We calculated the surface energy and band gap of 10 films that contain indium with PBEsol, using VASP. The results are collected in the table.

```
crystal            crystal structure    film  surface energy (J/m²)  band gap (eV)
AlIn2Sb2As(100)                 Imm2   4.4 Å                    0.4          1.232
Al2InSbAs2(100)                 Imm2   8.4 Å                    0.6          0.888
InSb(10-10)                 wurtzite  12.0 Å                    0.4          0.562
Li4InAg2Bi(11-20)                R3m   9.3 Å                    0.7          0.000
La2InNi2(100)                 P4/mbm   7.5 Å                    1.2          0.000
AlGaIn4N6(010)                    Cm   5.1 Å                    1.7          0.324
GaIn2As3(100)                   Imm2   6.3 Å                    0.6          0.321
VInC2(11-20)                     R3m  10.2 Å                    1.6          0.312
In2Au3Sb(010)                   C2/m   5.2 Å                    0.4          0.000
GaIn2(010)                      Fmmm   9.5 Å                    0.5          0.000
```

In this table, the band gap and the surface energy show no clear relation. The band gap hardly differs between AlGaIn4N6(010) (0.324 eV) and GaIn2As3(100) (0.321 eV), while the surface energy does: 1.7 J/m² for AlGaIn4N6(010), 0.6 J/m² for GaIn2As3(100).